Tabulated elastic constant C44, longitudinal speed of sound and elastic constant C12 for crystals that contain mercury

In the table that follows, 10 crystals that contain mercury are listed together with their elastic constant C44, longitudinal speed of sound and elastic constant C12, as calculated with PET-OMAD-S in UPET 0.3.1.

| crystal | structure | C44 (GPa) | longitudinal speed of sound (km/s) | C12 (GPa) |
|---|---|---|---|---|
| KLiHgTe2 | I-4m2 | 3.15 | 2.303 | 7.6 |
| KHgCl3 | cubic perovskite | 7.26 | 3.396 | 24.3 |
| MgHg3Se2S2 | P3m1 | 9.53 | 3.187 | 47.5 |
| CdHgTeSe | R3m | 9.53 | 2.979 | 37.5 |
| Hg3SeS2 | P3m1 | 11.88 | 3.058 | 44.7 |
| Cd2HgTe2Se | I-4m2 | 18.40 | 3.024 | 26.7 |
| ZnHgSeS | P3m1 | 19.11 | 3.601 | 43.9 |
| ZnHgSiS4 | I-4 | 23.59 | 3.873 | 47.5 |
| Hg2Pt | P4/mmm | 31.39 | 3.020 | 39.1 |
| BeHgS2 | P4/mmm | 38.75 | 4.605 | 64.8 |

Crystals with a higher elastic constant C12 tend to have a higher longitudinal speed of sound as well. An exception is provided by Hg2Pt and KHgCl3. The elastic constant C12 is higher for Hg2Pt, at 39.1 GPa compared with 24.3 GPa, yet the longitudinal speed of sound of Hg2Pt is lower, at 3.020 km/s compared with 3.396 km/s.

The mean elastic constant C12 is 49.7 GPa among the 5 crystals that contain sulfur and 27.0 GPa among the remaining ones. The values of the elastic constant C12 extend from 7.6 GPa, obtained for KLiHgTe2, up to 64.8 GPa, obtained for BeHgS2.